We report here the volume per atom and formation energy of 17 crystals that contain gallium, as calculated at the PET-OMAD-S level in UPET 0.3.1.

| crystal | structure | volume per atom (Å³) | formation energy (eV/atom) |
|---|---|---|---|
| AlGa4InSb6 | Cm | 29.594 | -0.11 |
| GaInSbP | Cm | 26.771 | -0.12 |
| AlGaIn4As6 | C222 | 26.340 | -0.24 |
| GaIn3SbP3 | Pm | 26.116 | -0.15 |
| GaIn3As3P | Pm | 26.097 | -0.22 |
| GaIn5As2P4 | P1 | 25.331 | -0.22 |
| Al2Ga2InAs5 | I-4m2 | 23.850 | -0.32 |
| GaAuTe2 | R-3m | 23.590 | -0.12 |
| AlGa2As3 | P3m1 | 22.789 | -0.35 |
| Y6GaPbC2 | P4/mmm | 22.552 | -0.60 |
| AlGaCu2Se4 | I-4 | 21.389 | -0.52 |
| Al4GaInP6 | C222 | 21.140 | -0.47 |
| AlGa10SbP12 | P1 | 20.738 | -0.32 |
| SrGa2Ag3 | P6/mmm | 20.069 | -0.27 |
| Zr2Al3Ga3 | P-4m2 | 16.680 | -0.50 |
| AlGaAsN | P222_1 | 16.074 | -0.39 |
| Y3Sc2GaN6 | P3m1 | 12.391 | -1.60 |

At -0.11 eV/atom, the formation energy of AlGa4InSb6 is the highest in the set. The lowest value, -1.60 eV/atom, belongs to Y3Sc2GaN6. In general, the volume per atom tends to be larger where the formation energy is higher. This tendency is not without exceptions. GaAuTe2 has a higher formation energy than AlGaIn4As6 (-0.12 eV/atom against -0.24 eV/atom), yet its volume per atom is smaller (23.590 Å³ against 26.340 Å³).